# Calculated maximum lasting d-shell moment and maximum instantaneous d-shell moment of crystals of three elements

We calculated the maximum lasting d-shell moment and maximum instantaneous d-shell moment of 11 crystals of three elements with PBEsol+DMFT, using w2dynamics 1.1.5 on the bands of Quantum ESPRESSO 7.5, and collect the results in the table below. Prior to these calculations, the crystal structures were relaxed with PBEsol. The calculations assume a paramagnet at 600 K. The column for the mean atomic mass contains values derived from the chemical formulae, not from the calculations.

| crystal | max. lasting moment of a d shell (μB) | mean atomic mass (u) | max. instantaneous moment of a d shell (μB) |
|---|---|---|---|
| CaMn2P2 (P-3m1) | 1.75 | 42.4 | 2.5 |
| Fe6Ge2C (P-62m) | 1.52 | 54.7 | 2.1 |
| FeCo2Ni (Pmm2) | 1.76 | 58.1 | 2.4 |
| NiCN2 (Cmcm) | 1.70 | 24.7 | 1.8 |
| FeNiSb (P-62m) | 1.77 | 78.8 | 2.3 |
| MoCS (Cmc2_1) | 0.07 | 46.7 | 1.7 |
| NiWO4 (P2/c) | 1.81 | 51.1 | 1.9 |
| FeNi2Pt12 (I4/m) | 2.80 | 167.6 | 3.0 |
| CaTiN2 (I-42d) | 0.03 | 29.0 | 1.4 |
| Fe3Ge2Pb (P6/mmm) | 1.01 | 86.7 | 1.9 |
| AlFe6Ge2 (P-62m) | 1.37 | 56.4 | 2.1 |

The maximum lasting d-shell moment and the maximum instantaneous d-shell moment are positively correlated: where the maximum lasting d-shell moment is larger, the maximum instantaneous d-shell moment is usually larger too. Comparing NiWO4 and CaMn2P2 shows a deviation from this behaviour, since NiWO4 combines a larger maximum lasting d-shell moment (1.81 μB against 1.75 μB) with a maximum instantaneous d-shell moment that is smaller (1.9 μB against 2.5 μB). Values of the maximum lasting d-shell moment span the interval between 0.03 μB, found for CaTiN2, and 2.80 μB, found for FeNi2Pt12.